### Calculated minimum direct gap, mean nearest-neighbour distance, effective hole mass and effective electron mass for crystals of four elements

The table below lists the minimum direct gap, mean nearest-neighbour distance, effective hole mass and effective electron mass of 6 crystals of four elements, all calculated with r2SCAN in VASP 6.6.1.

```
crystal      structure  minimum direct gap (eV)  mean nearest-neighbour distance (Å)  hole mass (mₑ)  electron mass (mₑ)
Zn5Te2Se2S        Imm2                     1.55                                 2.48           0.277               0.135
YInCd2O5      P6_3/mmc                     1.44                                 2.17           1.755               0.262
Al2In3BN6         P3m1                     0.96                                 1.89           0.463               0.162
Mg2Hg3Te4Se       Imm2                     0.51                                 2.75           0.142               0.065
HfSi2CO8            P3                     5.43                                 1.54           2.518               0.662
Sc2Ge2Te3S2         Cm                     0.89                                 2.62           0.356               0.600
```

As a rule, though with exceptions, the effective hole mass is smaller where the mean nearest-neighbour distance is larger. Compare YInCd2O5 and Al2In3BN6: YInCd2O5 has a mean nearest-neighbour distance of 2.17 Å and Al2In3BN6 one of 1.89 Å, so YInCd2O5 has the larger mean nearest-neighbour distance. Its effective hole mass is larger, though: 1.755 mₑ for YInCd2O5, 0.463 mₑ for Al2In3BN6.